**A computational survey of maximum atomic spin moments in crystals that contain lithium**

For 11 crystals that contain lithium, the maximum atomic spin moments given below were computed with VASP 6.6.1 at the r2SCAN level. Structural relaxation preceded the present calculations and was carried out with PBE+U. The mean atomic mass is fixed by the chemical formula and therefore does not depend on the calculations.

| crystal | mean atomic mass (u) | max. spin moment of an atom (μB) |
|---|---|---|
| Li3NiB3O7 (P-1) | 16 | 1.7 |
| Li6Fe5CoO12 (C2/m) | 24 | 4.1 |
| Li5Cr5Fe2O12 (C2) | 25 | 3.6 |
| Li2Ti7V2O19 (C2/m) | 25 | 1.0 |
| LiVAs2O7 (P2_1) | 29 | 1.8 |
| LiNiAs2O7 (P2_1) | 30 | 1.0 |
| LiMnNi4O8 (I-4m2) | 30 | 4.0 |
| Li5Fe2Ir2O10 (C2) | 36 | 4.0 |
| RbLiCoO2 (Cccm) | 37 | 2.5 |
| LiFePbF6 (P-31c) | 43 | 4.3 |
| LiLa4CoO8 (Cmmm) | 54 | 1.8 |

Crystals that contain iron, 4 in number, show a mean maximum atomic spin moment of 4.0 μB, whereas the others show a mean of 2.0 μB. The maximum atomic spin moment and the mean atomic mass do not appear to be correlated in any systematic way for these crystals.